Overview of mean nearest-neighbour distance and surface energy in films with (110) faces that contain niobium

This table collects 10 films with (110) faces that contain niobium. Their mean nearest-neighbour distance and surface energy were calculated with UPET at the PET-OMat-S level.

\begin{tabular}{lrrrr}
\hline
crystal & crystal structure & film & mean nearest-neighbour distance (Å) & surface energy (J/m²) \\
\hline
NbN(110) & zinc blende & 13.5 Å & 2.032 & 0.3 \\
NbC(110) & zinc blende & 10.2 Å & 2.060 & 1.8 \\
Ta2Nb4C3(110) & C2/m & 9.2 Å & 2.144 & 3.0 \\
HfNbCN(110) & P4/mmm & 9.0 Å & 2.168 & 1.2 \\
TaNbC2(110) & P4/mmm & 6.7 Å & 2.187 & 1.2 \\
TiNbSi4(110) & F222 & 4.1 Å & 2.487 & 1.7 \\
TaNbSe8(110) & P422 & 16.7 Å & 2.551 & 0.1 \\
NbAs2(110) & I4/mmm & 12.0 Å & 2.677 & 0.7 \\
NbRh(110) & P4/mmm & 6.0 Å & 2.741 & 2.3 \\
Nb(110) & bcc & 9.3 Å & 2.772 & 2.0 \\
\hline
\end{tabular}

For these crystals, surface energy and mean nearest-neighbour distance vary largely independently of each other. Among the crystals in the table, Ta2Nb4C3(110) has the highest surface energy at 3.0 J/m², and TaNbSe8(110) has the lowest at 0.1 J/m².